Elastic constant C13, elastic constant C11 and density of crystals of space group R-3m that contain selenium

I ran PET-MAD-S 1.6 calculations in UPET 0.3.1 for 17 crystals of space group R-3m that contain selenium, and the table collects the resulting elastic constant C13, elastic constant C11 and density.

```
crystal      C13 (GPa)  C11 (GPa)  density (g/cm³)
AgAu3Se2            79       96.8             11.4
Hg2SeS              50       89.3              9.4
HgPbSe2             41       71.9              8.8
Bi4TeSe3            47       80.0              8.5
CdPbSe2             43       86.5              7.6
Pb5SeS4             44       88.2              7.6
MgPb3Se4            40       77.0              7.3
Sn2Pb3Se3S2         40       82.1              7.0
Zr2SeC              80      266.1              6.9
ZnGeSe2             45      117.1              6.0
MgCdSe2             41      114.7              5.6
Ge2Sn2Se3S          43       93.2              5.6
Y4Te2Se             47       88.6              5.6
Mg3ZnSe4            38      122.3              4.7
MgBeSe2             33      106.0              4.5
SrMgSe2             35       91.3              4.4
KTe2Se6             14       26.9              4.1
```

The highest density in the table belongs to AgAu3Se2 (11.4 g/cm³), and the lowest to KTe2Se6 (4.1 g/cm³). If you compare densities and elastic constants C13, the crystals with the higher densities mostly also have the higher elastic constants C13. An example that does not fit is HgPbSe2 against Zr2SeC: 8.8 g/cm³ against 6.9 g/cm³ in density, but 41 GPa against 80 GPa in elastic constant C13, so the elastic constant C13 of HgPbSe2 is lower.